The table below lists the distance to the site's neighbours, change in volume per atom and substitution energy of 14 point defects in crystals that contain selenium, all calculated with PET-OMat-S in UPET.

| crystal | crystal structure | defect | mean distance to neighbours (Å) | change in volume (%) | substitution energy (eV) |
|---|---|---|---|---|---|
| SnPbTeSe | R3m | I-doped, cell of 28 atoms | 3.40 | 1.3 | −0.089 |
| Sn3PbSe4 | Pm-3m | In-doped, cell of 32 atoms | 3.07 | −0.3 | 0.041 |
| SnPb3Se4 | Pmn2_1 | Sb-doped, cell of 32 atoms | 3.03 | 0.1 | 1.013 |
| Ga2Ag2TeSe3 | Fmm2 | Pb-doped, cell of 32 atoms | 2.97 | 2.3 | 0.771 |
| Sn2SeS3 | Imm2 | Sb-doped, cell of 24 atoms | 2.93 | 2.4 | 1.508 |
| MgPbSeS | R3m | As-doped, cell of 28 atoms | 2.81 | 0.8 | 1.795 |
| AgSnSe2 | R-3m | Ga-doped, cell of 28 atoms | 2.73 | −1.7 | 0.086 |
| CuAgHgSiSe4 | I-4 | Ga-doped, cell of 32 atoms | 2.66 | −0.5 | −0.158 |
| MgSe | zinc blende | Au-doped, cell of 54 atoms | 2.65 | 0.2 | 3.006 |
| GeSe2 | I-42d | Te-doped, cell of 48 atoms | 2.60 | 0.9 | 0.408 |
| GaInSe3 | R32 | Si-doped, cell of 30 atoms | 2.55 | −0.4 | 0.736 |
| NiCu2SnSe4 | I-4 | Al-doped, cell of 32 atoms | 2.44 | −1.8 | −0.954 |
| PdSe2 | Pa-3 | Mn-doped, cell of 24 atoms | 2.41 | −3.5 | −0.345 |
| ZnCu2GeSe4 | I-4 | B-doped, cell of 32 atoms | 2.14 | −2.3 | 2.342 |

A larger change in volume per atom usually goes together with a larger distance to the site's neighbours in this table. Not every pair follows this rule. With 0.9 % against −0.3 %, Te-doped GeSe2 has a larger change in volume per atom than In-doped Sn3PbSe4, but its distance to the site's neighbours is smaller: 2.60 Å compared with 3.07 Å. The same kind of departure appears when Sb-doped Sn2SeS3 is compared with I-doped SnPbTeSe. At 2.4 %, the change in volume per atom of Sb-doped Sn2SeS3 is larger than that of I-doped SnPbTeSe, which is 1.3 %, but the distance to the site's neighbours of Sb-doped Sn2SeS3, at 2.93 Å, is smaller than the value of 3.40 Å for I-doped SnPbTeSe. Of all the entries, Mn-doped PdSe2 shows the smallest change in volume per atom and Sb-doped Sn2SeS3 the largest, with values of −3.5 % and 2.4 % respectively. The defect energies are for neutral defects, with atoms exchanged with the pure elements.